## Density of states near the Fermi level and work function of films that contain nitrogen: calculated values

Using VASP 6.6.1 and r2SCAN+rVV10, we determined the density of states near the Fermi level and work function of 8 films that contain nitrogen. The table summarizes these results. The crystal structures had been relaxed with r2SCAN before these calculations.

```
crystal         crystal structure    film  DOS within 0.2 eV of the Fermi level (states/eV per atom)  work function (eV)
ZrN(001)                rock salt  20.5 Å                                                        0.3                2.19
Zr2NbCN2(010)                Imm2   9.1 Å                                                        0.3                2.69
HfTiCrN3(010)                Imm2   8.6 Å                                                        0.2                2.86
HfTi2CN2(010)                Immm   8.8 Å                                                        0.3                2.93
Ti5VN6(100)                  C2/m  18.8 Å                                                        0.5                2.94
ThN(001)                rock salt   5.1 Å                                                        1.0                3.39
NbN(10-10)              NiAs type   5.1 Å                                                        0.7                3.74
ZrTi2N3(10-10)              P-3m1   8.0 Å                                                        0.4                4.10
```

Across the table, the work function and the density of states near the Fermi level mostly increased together. One deviation concerned HfTiCrN3(010) and ZrN(001). Although HfTiCrN3(010) had the larger work function, with 2.86 eV against 2.19 eV, its density of states near the Fermi level (0.2 states/eV per atom) was lower than that of ZrN(001) (0.3 states/eV per atom).